Table of maximum zone-centre phonon frequency without LO shift, Young's modulus and formation energy for crystals that contain tellurium

The following table contains the maximum zone-centre phonon frequency without LO shift, Young's modulus and formation energy of 11 crystals that contain tellurium. None of the values are measured. They were obtained from calculations with PET-OMat-S in UPET 0.3.1. These calculations say nothing about whether every crystal listed can actually be made, and some exist only on paper.

```
crystal      structure  max. phonon at Γ, no LO shift (cm⁻¹)  Young's modulus (GPa)  formation energy (eV/atom)
LiScTeS           Pmm2                                389.89                  75.87                     -1.3230
Mg3HgTe3S         P3m1                                347.82                  34.41                     -0.7805
Mg3Te2Se          C222                                301.79                  43.77                     -0.8945
ZrPdTe2S2         P2/m                                293.04                  48.42                     -0.6045
Mg2HgTe3          P3m1                                258.31                  30.85                     -0.6339
Ni2AgTe4        spinel                                216.59                  52.16                     -0.1579
Zn2HgTe3          P3m1                                174.35                  46.61                     -0.3507
Mn4GeTe5          R-3m                                171.11                  62.92                     -0.0761
MgHgTeSe        P4/mmm                                170.76                  61.97                     -0.4722
Mn3CoTe4         P-3m1                                163.77                  65.21                     -0.1110
Cd2Hg2Te3Se       P3m1                                155.29                  34.76                     -0.3084
```

A higher formation energy usually goes together with a lower maximum zone-centre phonon frequency without LO shift in this table. The comparison of Ni2AgTe4 with MgHgTeSe runs against this pattern. Although Ni2AgTe4 has a higher formation energy (-0.1579 eV/atom versus -0.4722 eV/atom), its maximum zone-centre phonon frequency without LO shift of 216.59 cm⁻¹ is higher than that of MgHgTeSe (170.76 cm⁻¹). The maximum zone-centre phonon frequency without LO shift ranges from 155.29 cm⁻¹ for Cd2Hg2Te3Se to 389.89 cm⁻¹ for LiScTeS. Grouping the table shows a difference in maximum zone-centre phonon frequency without LO shift: a mean of 343.58 cm⁻¹ for the 3 crystals that contain sulfur, and 201.50 cm⁻¹ for the rest.